### Calculated density and formation energy: crystals that contain hafnium

The table below collects the density and formation energy for 7 crystals that contain hafnium, computed with PBEsol in SIESTA 5.4.2. The mean atomic mass column isn't a calculated result, since it simply follows from the formula.

```
crystal              density (g/cm³)  mean atomic mass (u)  formation energy (eV/atom)
HfNb5C5 (Cm)                     8.7                 63.92                      -0.784
Hf2NiPt5Si8 (Pm)                10.8                100.98                      -0.550
KCaHfNbO6 (F-43m)                5.7                 44.66                      -3.090
HfSnO4 (I4_1/a)                  8.8                 60.20                      -2.640
ZrHfTi2Nb2N6 (C2)                8.3                 52.94                      -1.937
Ba2SrHf2TiO9 (Cmmm)              7.4                 60.74                      -3.529
HfTiNb2N4 (P2/m)                 9.3                 58.52                      -1.817
```

- Broadly, crystals with a higher density also have a higher formation energy, though not every pair follows this.
- Not every pair fits. With 8.8 g/cm³, HfSnO4 has a higher density than HfNb5C5 (8.7 g/cm³), and still its formation energy of -2.640 eV/atom is lower than that of HfNb5C5, -0.784 eV/atom.
- Here's one grouping: 3 crystals that contain oxygen, with a mean formation energy of -3.086 eV/atom, and the others, with a mean of -1.272 eV/atom.

Some of these crystals exist only on paper, and calculations of this kind cannot tell whether all of them can be made.